**Comparison of crystals that contain magnesium by calculated effective hole mass, effective electron mass, formation energy and band gap**

Listed below are the effective hole mass, effective electron mass, formation energy and band gap of 17 crystals that contain magnesium, as calculated with PBEsol in GPAW 26.7.0.

```
crystal              hole mass (mₑ)  electron mass (mₑ)  formation energy (eV/atom)  band gap (eV)
MgZnGeSnO6 (R3)                2.35               0.249                       -1.91            2.3
Ca3Mg5C16 (Fmmm)               1.36               0.462                        0.36            1.7
MgTi2GeO6 (R3)                 5.05               2.226                       -2.61            1.5
MgCdSi2P4 (I-4)                0.33               0.406                       -0.32            1.3
MgCdTe2 (P3m1)                 0.30               0.112                       -0.60            1.3
Mg2InAgSe4 (I-42m)             0.33               0.123                       -0.79            1.1
MgZn5O6 (Cm)                   0.58               0.181                       -1.66            1.0
Mg2Zn3CdSe6 (P3m1)             0.38               0.114                       -0.81            1.0
MgGeAs2 (Pna2_1)               0.18               0.076                       -0.23            0.8
MgHgS2 (R3m)                   0.28               0.108                       -0.82            0.8
MgZn6CdO8 (Cm)                 0.46               0.146                       -1.54            0.8
LuMgNO (P4/mmm)                0.24               0.171                       -2.22            0.8
MgCdHgS3 (P3m1)                0.27               0.106                       -0.76            0.7
MgZn5Te3Se3 (P3m1)             0.24               0.118                       -0.59            0.7
MgPb5Te3Se3 (P3m1)             0.52               0.378                       -0.35            0.6
Mg3Cd3Se2S4 (Cm)               0.47               0.265                       -0.95            0.5
Mg2Pb4TeSe4S (Amm2)            0.17               0.172                       -0.66            0.5
```

- Values of the effective electron mass range from 0.076 mₑ for MgGeAs2 to 2.226 mₑ for MgTi2GeO6.
- Crystals with a larger effective hole mass tend to have a larger effective electron mass as well.
- An exception to this tendency is provided by MgCdTe2 and Mg2Pb4TeSe4S: MgCdTe2 has the larger effective hole mass of the two (0.30 mₑ against 0.17 mₑ), yet its effective electron mass (0.112 mₑ) is smaller than that of Mg2Pb4TeSe4S (0.172 mₑ).
- A mean effective electron mass of 0.850 mₑ is obtained for the 3 crystals that contain germanium, and one of 0.204 mₑ for the rest.